Crystals of space group R3: band gaps

To get a feel for how such data can be read, we start from a table of 9 crystals of space group R3. Their band gaps were calculated with PBE in CP2K. The structures used here were not relaxed with the same method but had been relaxed beforehand with r2SCAN. We should keep in mind that the mean atomic mass is fixed by the formula and is therefore not a calculated result. With PBE, the calculated band gaps are usually somewhat below the measured ones.

\begin{tabular}{lrr}
\hline
crystal & mean atomic mass (u) & band gap (eV) \\
\hline
LaYScAlO6 & 39.57 & 4.5 \\
MgTi2ZnO6 & 28.14 & 3.2 \\
MgCdSiGeO6 & 33.34 & 2.8 \\
MgCdSn2O6 & 47.01 & 1.8 \\
K6NbSbSe8 & 67.56 & 1.5 \\
Ru4SiPb3 & 131.75 & 0.0 \\
Ru4SiC3 & 58.55 & 0.0 \\
Zr6CN3 & 60.14 & 0.0 \\
Ru4SiSn3 & 98.56 & 0.0 \\
\hline
\end{tabular}

The mean band gap is 3.1 eV for the 4 crystals that contain oxygen and 0.3 eV for the crystals that remain. There is a clear inverse trend between the mean atomic mass and the band gap. On the whole, the crystals with a higher mean atomic mass show a smaller band gap. An exception can be found in K6NbSbSe8 and Ru4SiC3. With 67.56 u, K6NbSbSe8 has a higher mean atomic mass than Ru4SiC3 with 58.55 u, yet its band gap (1.5 eV) is larger than the band gap of Ru4SiC3 (0.0 eV).